Calculations with SIESTA 5.4.2 at the LDA level have now been completed for 6 crystals of space group R32 that contain tin, and the table gives their density and lattice parameter c.

| crystal | density (g/cm³) | c (Å) |
|---|---|---|
| SnSb5 | 7.5 | 16.364 |
| In5Sn | 7.6 | 16.131 |
| CdSnO3 | 7.3 | 14.210 |
| Au5Sn | 17.3 | 14.314 |
| ZnSnO3 | 6.9 | 14.037 |
| MgSnO3 | 5.7 | 14.085 |

As a rule, a larger lattice parameter c goes along with a higher density in this table. The trend does not hold for SnSb5 and Au5Sn. Although SnSb5 has the larger lattice parameter c (16.364 Å against 14.314 Å), its density is lower: 7.5 g/cm³ against 17.3 g/cm³.